For 6 crystals that contain indium, we calculated the density and mean nearest-neighbour distance with revPBE+D3 in GPAW 26.7.0, and the results are collected below. The mean atomic mass was worked out from the formula of each crystal, not from the calculations.

| crystal | density (g/cm³) | mean nearest-neighbour distance (Å) | mean atomic mass (u) |
|---|---|---|---|
| InBAsP (R3m) | 5.0 | 2.209 | 57.9 |
| AlInAsP (R3m) | 4.2 | 2.478 | 61.9 |
| InN (wurtzite) | 6.8 | 2.168 | 64.4 |
| In2S3 (R-3c) | 4.8 | 2.559 | 65.2 |
| GaInSbP (R3m) | 5.1 | 2.505 | 84.3 |
| InAs (wurtzite) | 5.5 | 2.649 | 94.9 |

The mean nearest-neighbour distance is largest for InAs and smallest for InN, at 2.649 Å and 2.168 Å respectively. On the whole, crystals with a larger mean nearest-neighbour distance also have a higher mean atomic mass, though the trend is not strict. Comparing InBAsP and InN shows an exception. The mean nearest-neighbour distance is larger for InBAsP (2.209 Å) than for InN (2.168 Å). The mean atomic mass, however, is lower for InBAsP (57.9 u) than for InN (64.4 u).